# Effective electron mass and band gap in a set of crystals that contain scandium

For 6 crystals that contain scandium, the table gives the effective electron mass and band gap. These values come from calculations with PBE, carried out in GPAW. For the structures themselves we relied on a previous relaxation with r2SCAN.

| crystal | structure | electron mass (mₑ) | band gap (eV) |
|---|---|---|---|
| ScCdS2Cl | P2/m | 0.301 | 1.1 |
| Sc3Zn2InO8 | R-3m | 0.349 | 2.9 |
| ScAgO2 | R-3m | 0.582 | 2.2 |
| ScCuF4 | R-3m | 0.602 | 0.8 |
| Sc2BeP2S | P-6m2 | 0.603 | 0.4 |
| Sc2TaNbO8 | P2 | 2.005 | 3.7 |

Knowing the band gap of a crystal in this table tells us little about its effective electron mass. No crystal in the table exceeds Sc2TaNbO8 in effective electron mass, which reaches 2.005 mₑ there, and none falls below ScCdS2Cl, at 0.301 mₑ.

Calculations of this kind do not show whether all of these crystals can be made, and some of them exist only on paper.